The table holds lattice parameter b, volume per atom and lattice parameter c for 11 crystals of space group Pna2_1. The values come from PET-OMAD-S calculations run in UPET.

```
crystal,b (Å),volume per atom (Å³),c (Å)
LiGaO2,6.36,10.8,5.01
MgSiN2,6.48,10.7,4.99
ZnGeN2,6.41,11.3,5.19
BeSiN2,5.74,8.3,4.67
ZnSnN2,6.72,13.4,5.47
GaInN2,6.74,13.3,5.45
LiInSe2,8.41,25.9,6.81
SiO2,7.06,15.2,5.05
ZnSiN2,6.25,10.3,5.02
MgGeN2,6.62,11.8,5.18
CdSb2,6.15,35.1,6.20
```

On the whole, sorting by volume per atom also sorts by lattice parameter c, with some departures. SiO2 and ZnGeN2 do not fit. The volume per atom is larger for SiO2 (15.2 Å³ against 11.3 Å³), while the lattice parameter c of SiO2 is smaller (5.05 Å against 5.19 Å). Of all entries, LiInSe2 has the largest lattice parameter c, at 6.81 Å, and BeSiN2 the smallest, at 4.67 Å.